## A table of change in volume per atom, maximum atomic spin moment and gap between filled and empty levels for point defects in crystals that contain hafnium

The values in the table below are the change in volume per atom, maximum atomic spin moment and gap between filled and empty levels of 13 point defects in crystals that contain hafnium, calculated with r2SCAN using VASP 6.6.1.

```
crystal,crystal structure,defect,change in volume (%),max. spin moment of an atom (μB),gap between filled and empty levels (eV)
HfSiC2,P3m1,5.56% P,2.89,0.17,0.00
HfSiO4,I4_1/amd,25% Al,1.84,0.13,0.00
Zr2HfTiO8,I-4,"In-doped, cell of 48 atoms",1.02,0.07,0.00
Hf2SiSnO8,I-4m2,"V-doped, cell of 24 atoms",-2.61,1.11,0.00
ZrHfO4,Pban,"In-doped, cell of 24 atoms",1.65,0.07,0.00
HfSi4C5,I-4,"B-doped, cell of 40 atoms",1.13,0.18,0.00
Hf3N4,I-43d,"Cr-doped, cell of 28 atoms",-0.59,2.25,0.04
HfTiS4,Pc,"P-doped, cell of 24 atoms",0.30,0.26,0.08
Zr3HfO8,P-4m2,16.7% Ta,-0.33,0.70,0.11
HfTiAl4O10,Amm2,5% N,0.37,0.53,0.77
HfO2,P4_2/nmc,"Rh-doped, cell of 24 atoms",0.62,0.70,0.96
ZrHfTi2O8,Pm,"P-doped, cell of 24 atoms",-2.40,0.36,1.29
Hf2SiGeO8,I-4,"Nb-doped, cell of 24 atoms",-0.59,0.80,1.60
```

The change in volume per atom and the maximum atomic spin moment broadly run against each other here, so that a larger change in volume per atom usually comes with a smaller maximum atomic spin moment. HfSiC2 with 5.56% P and In-doped Zr2HfTiO8 go against the trend. With a change in volume per atom of 2.89 %, HfSiC2 with 5.56% P lies above In-doped Zr2HfTiO8 at 1.02 %, while its maximum atomic spin moment is larger, at 0.17 μB against 0.07 μB. The largest change in volume per atom belongs to HfSiC2 with 5.56% P and the smallest change in volume per atom belongs to V-doped Hf2SiSnO8, with values of 2.89 % and -2.61 %.